Below are the mean nearest-neighbour distance, density and formation energy of 14 crystals of space group Cmmm. All values come from calculations with PBEsol in VASP.

| crystal | mean nearest-neighbour distance (Å) | density (g/cm³) | formation energy (eV/atom) |
|---|---|---|---|
| AgW3 | 2.710 | 17.2 | 0.3189 |
| BaSr2Ti3O9 | 2.114 | 5.5 | −3.2590 |
| NbSeO | 2.217 | 6.4 | −1.5621 |
| Mn3Co2NiGe6 | 2.430 | 7.7 | −0.2382 |
| BiVO4 | 1.941 | 7.1 | −1.7256 |
| Al6NiCu2Ru3 | 2.538 | 7.0 | −0.5751 |
| ScTaO4 | 1.997 | 6.8 | −3.2370 |
| Sc3GaN4 | 2.184 | 5.0 | −1.5678 |
| CoIr2RuSi8 | 2.354 | 7.4 | −0.4915 |
| AgAsF4 | 2.095 | 4.6 | −1.5710 |
| LaGdRu4Si4 | 2.533 | 8.0 | −0.9017 |
| Sc4GaInBi2N8 | 2.242 | 7.4 | −0.6955 |
| Ta4CN3 | 2.173 | 15.1 | −0.9927 |
| Co3PdSi8 | 2.303 | 5.3 | −0.5199 |

At 0.3189 eV/atom, the formation energy of AgW3 is the highest in the set. That of BaSr2Ti3O9, −3.2590 eV/atom, is the lowest. Crystals with a larger mean nearest-neighbour distance mostly have a higher formation energy as well. The tendency does not hold for LaGdRu4Si4 and Co3PdSi8. Of the two, LaGdRu4Si4 has the larger mean nearest-neighbour distance (2.533 Å against 2.303 Å), while its formation energy is lower: −0.9017 eV/atom against −0.5199 eV/atom. Averaged over the 4 crystals that contain oxygen, the formation energy comes to −2.4459 eV/atom. For the others the mean is −0.7235 eV/atom. It remains open from calculations of this kind whether all these crystals can be made, since some exist only on paper.